**The band gaps of crystals of space group P6_3/mmc that contain selenium**

The following table gives calculated band gaps for 6 crystals of space group P6_3/mmc that contain selenium. The calculations used r2SCAN as implemented in GPAW. The geometries used here come from an earlier relaxation with PBE+D3(BJ). The mean atomic mass is determined by the formula and is independent of the calculations.

<table>
<tr><th>crystal</th><th>mean atomic mass (u)</th><th>band gap (eV)</th></tr>
<tr><td>TaSe2</td><td>113</td><td>0.000</td></tr>
<tr><td>NbSe2</td><td>84</td><td>0.000</td></tr>
<tr><td>ZrSe2</td><td>83</td><td>0.000</td></tr>
<tr><td>MoSe2</td><td>85</td><td>0.838</td></tr>
<tr><td>WSe2</td><td>114</td><td>0.984</td></tr>
<tr><td>GaSe</td><td>74</td><td>1.351</td></tr>
</table>

No consistent trend connects the mean atomic mass with the band gap in this table. Although their mean atomic mass is almost equal (113 u for TaSe2, 114 u for WSe2), the two crystals differ markedly in band gap, with 0.000 eV and 0.984 eV.